Elastic constant C33, elastic constant C11 and density of crystals that contain hafnium, as calculated

Each row is one of 10 crystals that contain hafnium, and the columns give the elastic constant C33, elastic constant C11 and density. The numbers are calculated, using PBE as implemented in GPAW.

| crystal | C33 (GPa) | C11 (GPa) | density (g/cm³) |
|---|---|---|---|
| HfTaC2 (P4/mmm) | 641.76 | 547.33 | 13.4 |
| Hf2TaNbC4 (P4/mmm) | 617.90 | 540.54 | 11.9 |
| HfO2 (P4_2/nmc) | 287.87 | 365.67 | 10.3 |
| HfCrN2 (P4/mmm) | 538.69 | 464.60 | 10.0 |
| ZrHfC2 (P4/mmm) | 490.44 | 456.13 | 9.5 |
| ZrHfO4 (P-4m2) | 270.00 | 351.63 | 8.1 |
| Hf3As2S3 (P-62m) | 125.60 | 213.43 | 7.9 |
| HfWTe8 (P422) | 80.48 | 76.13 | 7.5 |
| KLaHf2O6 (P4/mmm) | 351.64 | 318.84 | 7.4 |
| HfAl3 (I4/mmm) | 207.54 | 188.36 | 6.2 |

If you sort by elastic constant C11, the elastic constant C33 tends to climb along with it. It is a tendency, not a strict rule. Not every pair fits. For HfO2 the elastic constant C11 is 365.67 GPa and for KLaHf2O6 it is 318.84 GPa, so HfO2 is ahead there. Its elastic constant C33, however, is lower: 287.87 GPa for HfO2, 351.64 GPa for KLaHf2O6.